The table below lists transverse speed of sound, Young's modulus and elastic constant C44 for 12 crystals of space group P-3m1. All values were calculated at the PBE level with VASP. Whether each of these crystals can be synthesised is not shown by calculations of this kind, and some are known only on paper.

| crystal | transverse speed of sound (km/s) | Young's modulus (GPa) | C44 (GPa) |
|---|---|---|---|
| YAl2N3 | 4.9 | 290 | 119 |
| ScAl2GaO6 | 4.8 | 257 | 123 |
| ScAl2InO6 | 4.5 | 242 | 120 |
| YIn2N3 | 3.4 | 214 | 71 |
| YGa2N3 | 3.3 | 192 | 74 |
| AlInCu2O4 | 2.9 | 125 | 25 |
| Sn3TeSe2 | 2.2 | 70 | 43 |
| Cd2SnSe3 | 2.0 | 65 | 27 |
| ScGaAu2S4 | 1.9 | 56 | 9 |
| BaMg2Bi2 | 1.9 | 51 | 23 |
| Cs2TiF6 | 1.4 | 21 | 7 |
| CsNaI2 | 1.2 | 13 | 7 |

At the upper end of the Young's modulus range is YAl2N3 with 290 GPa. At the lower end is CsNaI2 with 13 GPa. The transverse speed of sound and the Young's modulus broadly rise together: a higher transverse speed of sound usually comes with a higher Young's modulus. The Young's modulus shows no steady trend along YAl2N3 290 GPa, YGa2N3 192 GPa, YIn2N3 214 GPa.